**A table of crystals that contain tungsten: volume per atom and Fermi velocity**

What follows is a set of 13 crystals that contain tungsten, with the volume per atom and Fermi velocity of each worked out by calculation with PBEsol in the unnamed code.

```
crystal            volume per atom (Å³)  mean Fermi velocity (×10⁵ m/s)
TaW (P4/nmm)                     16.535                           7.263
NbW2 (P-3m1)                     16.178                           8.053
TaW2Mo (Heusler)                 15.988                           7.877
AgW3 (Cmmm)                      15.905                           5.362
WMo2 (CdI2 type)                 15.461                           7.655
CuW3 (Cu3Au type)                14.613                           6.306
RuW (R-3m)                       14.604                           5.720
AlNiWMo (F-43m)                  13.982                           3.081
CuW (R-3m)                       13.880                           5.746
TiNiRuW (F-43m)                  13.835                           2.221
MnW (R-3m)                       13.583                           3.765
CuW (Pmma)                       13.583                           4.588
TaWC2 (P-3m1)                    10.900                           4.537
```

Of all the crystals here, NbW2 has the highest Fermi velocity, at 8.053 ×10⁵ m/s, and TiNiRuW the lowest Fermi velocity, at 2.221 ×10⁵ m/s. As a loose trend, the volume per atom is larger in those crystals whose Fermi velocity is higher. One pair that breaks the pattern is CuW (Pmma) and AlNiWMo. Although CuW (Pmma) has a higher Fermi velocity (4.588 ×10⁵ m/s, compared with 3.081 ×10⁵ m/s for AlNiWMo), its volume per atom is smaller (13.583 Å³, compared with 13.982 Å³).